For 14 crystals of space group R3m that contain tin, the elastic constant C33, mean nearest-neighbour distance, elastic constant C13 and elastic constant C44 were calculated with PET-OMat-S using UPET 0.3.1. The results are given below.

```json
[
  {"crystal": "In3Pd3Sn2", "C33 (GPa)": 46, "mean nearest-neighbour distance (Å)": 2.815, "C13 (GPa)": 48, "C44 (GPa)": 12},
  {"crystal": "PdSnSb2", "C33 (GPa)": 74, "mean nearest-neighbour distance (Å)": 2.691, "C13 (GPa)": 44, "C44 (GPa)": 5},
  {"crystal": "Cr2Pt2SnSb", "C33 (GPa)": 161, "mean nearest-neighbour distance (Å)": 2.680, "C13 (GPa)": 91, "C44 (GPa)": 25},
  {"crystal": "Zn5AlAgSn", "C33 (GPa)": 80, "mean nearest-neighbour distance (Å)": 2.665, "C13 (GPa)": 42, "C44 (GPa)": 1},
  {"crystal": "Ni4AgPdSn2", "C33 (GPa)": 220, "mean nearest-neighbour distance (Å)": 2.644, "C13 (GPa)": 102, "C44 (GPa)": 11},
  {"crystal": "Si3Sn5", "C33 (GPa)": 98, "mean nearest-neighbour distance (Å)": 2.633, "C13 (GPa)": 22, "C44 (GPa)": 26},
  {"crystal": "Sc2Ni2SnTe", "C33 (GPa)": 166, "mean nearest-neighbour distance (Å)": 2.616, "C13 (GPa)": 49, "C44 (GPa)": 62},
  {"crystal": "Ni2Cu3AgSn2", "C33 (GPa)": 185, "mean nearest-neighbour distance (Å)": 2.607, "C13 (GPa)": 84, "C44 (GPa)": 17},
  {"crystal": "Sc2Ni2SnSe", "C33 (GPa)": 173, "mean nearest-neighbour distance (Å)": 2.565, "C13 (GPa)": 55, "C44 (GPa)": 47},
  {"crystal": "Si2Ge7Sn", "C33 (GPa)": 128, "mean nearest-neighbour distance (Å)": 2.478, "C13 (GPa)": 25, "C44 (GPa)": 35},
  {"crystal": "Si9Sn", "C33 (GPa)": 169, "mean nearest-neighbour distance (Å)": 2.383, "C13 (GPa)": 36, "C44 (GPa)": 46},
  {"crystal": "Ni3Sn2PCl", "C33 (GPa)": 121, "mean nearest-neighbour distance (Å)": 2.333, "C13 (GPa)": 53, "C44 (GPa)": 30},
  {"crystal": "Si6SnC", "C33 (GPa)": 176, "mean nearest-neighbour distance (Å)": 2.165, "C13 (GPa)": 45, "C44 (GPa)": 47},
  {"crystal": "SiGe4SnN8", "C33 (GPa)": 456, "mean nearest-neighbour distance (Å)": 1.917, "C13 (GPa)": 78, "C44 (GPa)": 141}
]
```

The mean nearest-neighbour distance ranges from 1.917 Å for SiGe4SnN8 to 2.815 Å for In3Pd3Sn2. In most cases, a larger mean nearest-neighbour distance goes with a lower elastic constant C44. Sc2Ni2SnTe and Ni3Sn2PCl run against this tendency: Sc2Ni2SnTe has the larger mean nearest-neighbour distance (2.616 Å against 2.333 Å), yet its elastic constant C44 is higher (62 GPa against 30 GPa). Calculations of this kind say nothing about whether each of these crystals can be prepared. Several are hypothetical.